Band gaps of crystals of space group Pbcn

For 7 crystals of space group Pbcn, band gaps were computed. The method was GLLB-SC, and the program was GPAW. The table shows the results. The structures used here come from a relaxation with PBEsol. That step came first. The mean atomic mass comes from the formula, not from the calculations.

| crystal | band gap (eV) | mean atomic mass (u) |
|---|---|---|
| SiO2 | 8.91 | 20.03 |
| Al2O3 | 8.96 | 20.39 |
| TiO2 | 4.78 | 26.62 |
| GeO2 | 3.80 | 34.88 |
| ZrO2 | 7.57 | 41.07 |
| SnO2 | 3.42 | 50.24 |
| In2O3 | 2.64 | 55.53 |

Sorted by mean atomic mass, the crystals show a mostly falling band gap. A crystal with a higher mean atomic mass usually has a smaller band gap. Al2O3 and SiO2 break the trend. The mean atomic mass is higher for Al2O3 (20.39 u) than for SiO2 (20.03 u). The band gap is larger for Al2O3 (8.96 eV) than for SiO2 (8.91 eV). Going down the group, the band gap falls steadily: SiO2 8.91 eV, GeO2 3.80 eV, SnO2 3.42 eV.